**Net spin moment per atom and band gap computed for sheets that contain chromium**

For 8 sheets that contain chromium, net spin moment per atom and band gap were calculated with LDA using CP2K 2026.2. The results are given below. Atomic positions and cell parameters were taken from a preceding rev-vdW-DF2 relaxation.

<table>
<tr><th>crystal</th><th>form</th><th>net moment per atom (μB)</th><th>band gap (eV)</th></tr>
<tr><td>CrBr3</td><td>2 layers</td><td>0.750</td><td>1.2</td></tr>
<tr><td>CrAgP2Se6</td><td>2 layers</td><td>0.300</td><td>0.6</td></tr>
<tr><td>CrSiTe3</td><td>2 layers</td><td>0.600</td><td>0.6</td></tr>
<tr><td>CrPS4</td><td>2 layers</td><td>0.500</td><td>0.5</td></tr>
<tr><td>CrSBr</td><td>2 layers</td><td>1.000</td><td>0.1</td></tr>
<tr><td>CrCuTe2</td><td>3 layers</td><td>0.750</td><td>0.0</td></tr>
<tr><td>TiCrTe4</td><td>2 layers</td><td>0.418</td><td>0.0</td></tr>
<tr><td>CrCoS2Br2</td><td>single layer</td><td>0.000</td><td>0.0</td></tr>
</table>

From these data, no systematic connection between band gap and net spin moment per atom can be stated.